We ran LDA calculations in Quantum ESPRESSO on 12 crystals of four elements, and what you see in the table are the resulting densities of states near the Fermi level. Just so it's clear, the relaxation of the structures was done earlier, with r2SCAN. The mean atomic mass is set by the formula alone, and the calculations don't enter into it.

| crystal | structure | mean atomic mass (u) | DOS within 0.2 eV of the Fermi level (states/eV per atom) |
|---|---|---|---|
| CoPt2RuSi4 | Pm | 82.8 | 0.29 |
| Ba2TiNbO6 | P4/mmm | 51.1 | 0.22 |
| SrIr2PbO6 | P-6m2 | 77.5 | 0.46 |
| TiNbPb2O6 | P4/mmm | 65.1 | 0.25 |
| Ba2NbRuO6 | P4/mmm | 56.5 | 0.42 |
| TaW2CN2 | Amm2 | 98.1 | 0.34 |
| BaSc2FeO6 | R-3 | 37.9 | 0.57 |
| Cs2ScTlCl6 | P4/mmm | 72.8 | 0.16 |
| Ti3MoSi3Ge | Pmm2 | 49.6 | 0.60 |
| TiTaV2Si4 | Pmm2 | 55.4 | 0.51 |
| Ti2VMoN2 | Imm2 | 45.1 | 0.73 |
| TiRuCN | R3m | 43.7 | 0.64 |

There's a tendency here in the other direction. Where the mean atomic mass is higher, the density of states near the Fermi level is usually lower. If you compare SrIr2PbO6 with Ba2TiNbO6, it goes against the trend. SrIr2PbO6 has the higher mean atomic mass (77.5 u against 51.1 u), and still its density of states near the Fermi level (0.46 states/eV per atom) is higher than that of Ba2TiNbO6 (0.22 states/eV per atom). The density of states near the Fermi level spans from 0.16 states/eV per atom for Cs2ScTlCl6 up to 0.73 states/eV per atom for Ti2VMoN2. The 3 crystals that contain nitrogen have a mean density of states near the Fermi level of 0.57 states/eV per atom, and the rest have one of 0.39 states/eV per atom.